Computed band gap, effective electron mass and effective hole mass for crystals of space group R-3m

Using SIESTA 5.4.2 and optB88-vdW, we obtained the band gap, effective electron mass and effective hole mass of 6 crystals of space group R-3m, listed in the table that follows. The geometries used throughout were relaxed beforehand with PBEsol, a different method from the one used for the properties. The mean atomic mass in the table is not a calculated quantity. It follows directly from the chemical formula.

```
crystal     band gap (eV)  mean atomic mass (u)  electron mass (mₑ)  hole mass (mₑ)
Sc6InN7              0.30                 34.47                0.33           0.394
Y4AlN5               0.31                 45.26                0.22           0.406
Y2ScGaN4             0.60                 43.56                0.32           0.588
ScGaIn2N4            1.14                 50.04                0.28           0.465
Mg2AlIn3O8           2.21                 39.15                0.27           1.351
Mg5Zn2O7             3.43                 26.02                0.33           1.136
```

The band gap ranges from 0.30 eV for Sc6InN7 to 3.43 eV for Mg5Zn2O7. The band gap and the effective hole mass largely go together in this set: a larger band gap usually comes with a larger effective hole mass. One departure concerns ScGaIn2N4 and Y2ScGaN4. With 1.14 eV, ScGaIn2N4 has a larger band gap than Y2ScGaN4 with 0.60 eV, but its effective hole mass is smaller: 0.465 mₑ compared with 0.588 mₑ. Averaged over the 3 crystals that contain scandium, the band gap is 0.68 eV. For the remaining crystals it is 1.98 eV.